For 12 crystals of space group P6_3/mmc, the band gaps listed here come from calculations with r2SCAN+rVV10, carried out in VASP 6.6.1. These calculations started from structures already relaxed with PBE+D3(BJ). The mean atomic mass listed in the table is not a result of the calculations. It follows directly from the chemical formula.

```
crystal  band gap (eV)  mean atomic mass (u)
CuSe              0.00                  71.3
TiS2              0.00                  37.3
NbSe2             0.00                  83.6
TaS2              0.00                  81.7
ZnSe2             0.00                  74.4
GaTe              0.22                  98.7
InTe              0.46                 121.2
WSe2              0.96                 113.9
WS2               0.98                  82.7
InS               1.22                  73.4
GaSe              1.27                  74.3
NiO2              1.29                  30.2
```

Close as GaSe and NiO2 are in band gap (1.27 eV and 1.29 eV), they stand well apart in mean atomic mass: 74.3 u for GaSe, 30.2 u for NiO2. No consistent relation between the band gap and the mean atomic mass emerges from these values.